The table gives calculated values for 7 crystals that contain nickel. It shows the Young's modulus, density and transverse speed of sound. We used PBE in VASP for all of them.

| crystal | Young's modulus (GPa) | density (g/cm³) | transverse speed of sound (km/s) |
|---|---|---|---|
| LiNiH2 (P4/mmm) | 162 | 4.354 | 3.86 |
| Al3Ni2Rh (P4/mmm) | 208 | 6.612 | 3.48 |
| NiRh3 (Cu3Au type) | 319 | 11.349 | 3.32 |
| MnNi3 (Cu3Au type) | 230 | 8.450 | 3.26 |
| Be2AlNi3 (P-3m1) | 134 | 6.055 | 2.85 |
| NiIrW2 (Pmmm) | 348 | 17.849 | 2.73 |
| NiPd (P4/mmm) | 183 | 10.355 | 2.58 |

Crystals with a higher density mostly have a higher Young's modulus as well. This is a trend, not a strict rule. Compare Be2AlNi3 with LiNiH2. The density is higher for Be2AlNi3 (6.055 g/cm³) than for LiNiH2 (4.354 g/cm³). But the Young's modulus of Be2AlNi3 (134 GPa) is lower than that of LiNiH2 (162 GPa). Of all the crystals, NiIrW2 has the highest density (17.849 g/cm³). LiNiH2 has the lowest density (4.354 g/cm³).